## Crystals of two elements compared by Poisson's ratio, elastic constant C12 and Debye temperature

We start from 9 crystals of two elements. For each of them the table gives the Poisson's ratio, elastic constant C12 and Debye temperature, calculated at the PET-OMAD-S level with UPET.

| crystal | structure | Poisson's ratio | C12 (GPa) | elastic Debye temperature (K) |
|---|---|---|---|---|
| TiIr3 | I4/mmm | 0.25 | 231.3 | 428.8 |
| TiW4 | R-3m | 0.33 | 191.3 | 315.5 |
| PdTe | NiAs type | 0.40 | 102.8 | 197.1 |
| Sn3N4 | P31c | 0.34 | 98.4 | 370.2 |
| AgPt | P4/mmm | 0.36 | 94.2 | 252.0 |
| ScAu | CsCl type | 0.34 | 91.4 | 240.9 |
| MoSb | WC type | 0.29 | 88.3 | 346.7 |
| CaPd2 | cubic Laves | 0.33 | 85.5 | 289.9 |
| Al3Cu | P4/mmm | 0.31 | 68.0 | 418.4 |

No crystal in the table exceeds PdTe in Poisson's ratio (0.40), and none falls below TiIr3 (0.25). In most cases, the crystal with the higher Debye temperature has the lower Poisson's ratio. Sn3N4 and TiW4 go against this. The Debye temperature is higher for Sn3N4 (370.2 K) than for TiW4 (315.5 K), whereas the Poisson's ratio of Sn3N4, 0.34, is higher than that of TiW4, 0.33.